The table lists volume per atom, effective electron mass, band gap and effective hole mass for 14 crystals of space group P2_1/c, calculated with r2SCAN in VASP.

| crystal | volume per atom (Å³) | electron mass (mₑ) | band gap (eV) | hole mass (mₑ) |
|---|---|---|---|---|
| RbBS3 | 23.9 | 1.6 | 2.72 | 1.6 |
| LaLuAl2O6 | 12.9 | 1.5 | 3.85 | 1.5 |
| TiGeO4 | 9.9 | 1.3 | 1.95 | 1.7 |
| BaZrAl2O6 | 13.7 | 1.0 | 4.62 | 1.5 |
| Sn2O3 | 14.1 | 0.9 | 1.54 | 1.4 |
| IrP2 | 15.3 | 0.8 | 0.72 | 0.4 |
| ScTaO4 | 11.9 | 0.7 | 3.11 | 2.5 |
| YScAl2O6 | 11.5 | 0.6 | 3.89 | 1.3 |
| LaYAl2O6 | 13.2 | 0.5 | 4.00 | 1.6 |
| CsSb | 48.0 | 0.5 | 0.79 | 0.6 |
| KSb | 38.7 | 0.4 | 0.91 | 1.5 |
| LaCuTeS | 23.7 | 0.4 | 0.69 | 0.4 |
| HgP4 | 21.7 | 0.3 | 0.84 | 0.3 |
| Sb2O5 | 11.4 | 0.2 | 0.96 | 1.2 |

A larger effective hole mass generally goes with a larger band gap here, though not in every case. Compare TiGeO4 and BaZrAl2O6. TiGeO4 has a larger effective hole mass (1.7 mₑ vs 1.5 mₑ), but its band gap is smaller: 1.95 eV vs 4.62 eV. RbBS3 and YScAl2O6 give another counterexample. The effective hole mass of RbBS3, 1.6 mₑ, is larger than the 1.3 mₑ of YScAl2O6, while the band gap of RbBS3, 2.72 eV, is smaller than the 3.89 eV of YScAl2O6. The 8 crystals that contain oxygen have a mean effective hole mass of 1.6 mₑ, the rest 0.8 mₑ.